Calculated volume per atom, minimum direct gap and density of crystals that contain tellurium

Using VASP 6.6.1 and AM05, we calculated the volume per atom, minimum direct gap and density for 9 crystals that contain tellurium, and the table shows the results. The mean atomic mass is simply worked out from the formula, not calculated like the other properties.

| crystal | volume per atom (Å³) | minimum direct gap (eV) | mean atomic mass (u) | density (g/cm³) |
|---|---|---|---|---|
| Cd3Te2Se (P3m1) | 32.6 | 0.31 | 111.90 | 5.7 |
| Rb2NiTe2 (Immm) | 33.6 | 0.67 | 96.97 | 4.8 |
| K2VAgTe4 (Fddd) | 34.4 | 0.69 | 93.43 | 4.5 |
| Na2LiCuTe2 (P-6m2) | 24.3 | 0.72 | 61.94 | 4.2 |
| BaTe3 (P-42_1m) | 33.4 | 0.76 | 130.03 | 6.5 |
| Ga2Te5 (I4/m) | 31.3 | 0.92 | 111.06 | 5.9 |
| Zn3Te2S (C222) | 25.0 | 1.10 | 80.57 | 5.3 |
| AlAgTe2 (I-42d) | 30.2 | 1.13 | 97.51 | 5.4 |
| BeTe (zinc blende) | 22.2 | 3.59 | 68.31 | 5.1 |

A larger minimum direct gap mostly comes with a smaller volume per atom. Not every crystal fits. K2VAgTe4 has a minimum direct gap of 0.69 eV and Cd3Te2Se one of 0.31 eV, so the minimum direct gap of K2VAgTe4 is larger. Yet the volume per atom of K2VAgTe4 is larger: 34.4 Å³ against 32.6 Å³. No crystal in the table exceeds the minimum direct gap of BeTe, at 3.59 eV, and none falls below that of Cd3Te2Se, at 0.31 eV.